For 15 crystals that contain cadmium, this entry gives band gap, density and volume per atom as obtained from PBE calculations in VASP.

| crystal | band gap (eV) | density (g/cm³) | volume per atom (Å³) |
|---|---|---|---|
| CdSnTeSe (Cm) | 0.000 | 6.20 | 29.3 |
| Cd2Co6CN (P4/mmm) | 0.000 | 8.81 | 11.4 |
| Zn3Cd2Se2S3 (R3m) | 0.682 | 4.70 | 23.8 |
| VCdSO2 (P4/mmm) | 0.000 | 5.27 | 14.3 |
| MgCd2WO6 (I4/m) | 1.704 | 7.34 | 12.0 |
| Cd2Co3Ni3C2 (Pmmm) | 0.000 | 8.78 | 11.4 |
| ZnCdNiO3 (Imm2) | 0.000 | 5.85 | 13.5 |
| Mg4CdSe5 (I-4m2) | 1.944 | 3.66 | 27.5 |
| SrCd2P2 (P-3m1) | 0.711 | 5.10 | 24.4 |
| Mg2Cd3O5 (R3m) | 0.174 | 5.14 | 15.1 |
| ZnCd3Se2S2 (I4/mmm) | 0.000 | 6.09 | 21.3 |
| CdNiO2 (R-3m) | 0.000 | 7.42 | 11.4 |
| MnZn2CdO4 (Pm) | 0.000 | 5.48 | 13.7 |
| CdSnSe2 (P3m1) | 0.669 | 4.75 | 34.0 |
| CdPtPb (P-42m) | 0.000 | 11.73 | 24.3 |

- The density ranges from 3.66 g/cm³ for Mg4CdSe5 to 11.73 g/cm³ for CdPtPb.
- Crystals with a higher density tend to have a smaller band gap.
- Compared with VCdSO2, MgCd2WO6 has a higher density, 7.34 g/cm³ against 5.27 g/cm³. Even so, its band gap of 1.704 eV is larger than that of VCdSO2, 0.000 eV.